Worked example: surface energy, density of states near the Fermi level and work function of films with (001) faces

Here 13 films with (001) faces are compared by their surface energy, density of states near the Fermi level and work function, each value calculated with LDA as implemented in SIESTA.

```json
[
  {"crystal": "TiCu(001)", "crystal structure": "P4/nmm", "film": "5.8 Å", "surface energy (J/m²)": 3.292, "DOS within 0.2 eV of the Fermi level (states/eV per atom)": 2.193, "work function (eV)": 3.55},
  {"crystal": "VNi2(001)", "crystal structure": "Immm", "film": "7.5 Å", "surface energy (J/m²)": 3.580, "DOS within 0.2 eV of the Fermi level (states/eV per atom)": 1.365, "work function (eV)": 4.89},
  {"crystal": "Pt2Mo(001)", "crystal structure": "Immm", "film": "12.4 Å", "surface energy (J/m²)": 3.115, "DOS within 0.2 eV of the Fermi level (states/eV per atom)": 0.836, "work function (eV)": 5.46},
  {"crystal": "Ti2N(001)", "crystal structure": "I4_1/amd", "film": "11.0 Å", "surface energy (J/m²)": 2.427, "DOS within 0.2 eV of the Fermi level (states/eV per atom)": 0.606, "work function (eV)": 3.40},
  {"crystal": "MoB(001)", "crystal structure": "Cmcm", "film": "10.7 Å", "surface energy (J/m²)": 4.100, "DOS within 0.2 eV of the Fermi level (states/eV per atom)": 0.600, "work function (eV)": 4.45},
  {"crystal": "Ni2Cu5(001)", "crystal structure": "C2/m", "film": "14.9 Å", "surface energy (J/m²)": 2.823, "DOS within 0.2 eV of the Fermi level (states/eV per atom)": 0.597, "work function (eV)": 4.84},
  {"crystal": "TaW2(001)", "crystal structure": "Fmmm", "film": "13.5 Å", "surface energy (J/m²)": 3.769, "DOS within 0.2 eV of the Fermi level (states/eV per atom)": 0.581, "work function (eV)": 4.71},
  {"crystal": "Zn2Ni3Sn2(001)", "crystal structure": "C2/m", "film": "9.4 Å", "surface energy (J/m²)": 1.779, "DOS within 0.2 eV of the Fermi level (states/eV per atom)": 0.544, "work function (eV)": 4.27},
  {"crystal": "NiSb2(001)", "crystal structure": "Pnnm", "film": "11.7 Å", "surface energy (J/m²)": 1.266, "DOS within 0.2 eV of the Fermi level (states/eV per atom)": 0.530, "work function (eV)": 4.69},
  {"crystal": "Ba2IrO4(001)", "crystal structure": "I4/mmm", "film": "19.6 Å", "surface energy (J/m²)": 0.668, "DOS within 0.2 eV of the Fermi level (states/eV per atom)": 0.491, "work function (eV)": 1.90},
  {"crystal": "MgCuO2(001)", "crystal structure": "I4_1/amd", "film": "9.1 Å", "surface energy (J/m²)": 0.796, "DOS within 0.2 eV of the Fermi level (states/eV per atom)": 0.404, "work function (eV)": 4.91},
  {"crystal": "Sr2CrO4(001)", "crystal structure": "I4/mmm", "film": "12.6 Å", "surface energy (J/m²)": 0.862, "DOS within 0.2 eV of the Fermi level (states/eV per atom)": 0.364, "work function (eV)": 2.24},
  {"crystal": "TaC(001)", "crystal structure": "rock salt", "film": "9.0 Å", "surface energy (J/m²)": 2.097, "DOS within 0.2 eV of the Fermi level (states/eV per atom)": 0.304, "work function (eV)": 3.69}
]
```

As a rule, though not without exceptions, a higher surface energy goes together with a higher density of states near the Fermi level in this table. Compare MoB(001) with TiCu(001). With 4.100 J/m² against 3.292 J/m², MoB(001) has the higher surface energy, and still its density of states near the Fermi level is lower: 0.600 states/eV per atom against 2.193 states/eV per atom.